### Films with (100) faces and their surface energy and mean nearest-neighbour distance

Below are 18 films with (100) faces. We calculated their surface energy and mean nearest-neighbour distance with PET-MAD-S 1.6, using UPET 0.3.1.

| crystal | crystal structure | film | surface energy (J/m²) | mean nearest-neighbour distance (Å) |
|---|---|---|---|---|
| TiWO4(100) | Pmma | 5.9 Å | 1.3 | 1.8645 |
| HfTa4C5(100) | C2/m | 4.6 Å | 4.0 | 2.0452 |
| GaCuS2(100) | Pmn2_1 | 3.8 Å | 0.4 | 2.1960 |
| Bi2TeO2(100) | I4/mmm | 3.9 Å | 0.4 | 2.3047 |
| Cd3Br4F2(100) | I4/mmm | 4.0 Å | 0.2 | 2.3870 |
| TiGe2(100) | Fddd | 5.1 Å | 1.1 | 2.4224 |
| Zn4CdSe5(100) | I-4m2 | 8.2 Å | 0.4 | 2.4270 |
| Ag2S(100) | P4_32_12 | 8.9 Å | 0.3 | 2.4511 |
| BaS2(100) | Cmmm | 10.8 Å | 0.9 | 2.4822 |
| ZnAl4Cu(100) | I422 | 9.3 Å | 1.2 | 2.4893 |
| NaFeAs(100) | P4/nmm | 9.7 Å | 1.2 | 2.4944 |
| Cd6TeS5(100) | C2 | 18.9 Å | 0.5 | 2.5387 |
| TaWSi4(100) | C2/m | 8.0 Å | 2.0 | 2.5396 |
| CuPt(100) | C2/m | 6.6 Å | 2.0 | 2.5450 |
| NbWSi4(100) | C2/m | 12.1 Å | 2.0 | 2.5588 |
| IrTe2(100) | C2/m | 10.0 Å | 0.5 | 2.5896 |
| IrRe3(100) | I4/mmm | 7.7 Å | 3.8 | 2.6171 |
| CdSn4Se5(100) | I4/m | 4.7 Å | 0.3 | 2.7060 |

The mean nearest-neighbour distance spans from 1.8645 Å for TiWO4(100) to 2.7060 Å for CdSn4Se5(100). Surface energy and mean nearest-neighbour distance seem unrelated in this set of crystals. Neither follows the other in a clear way.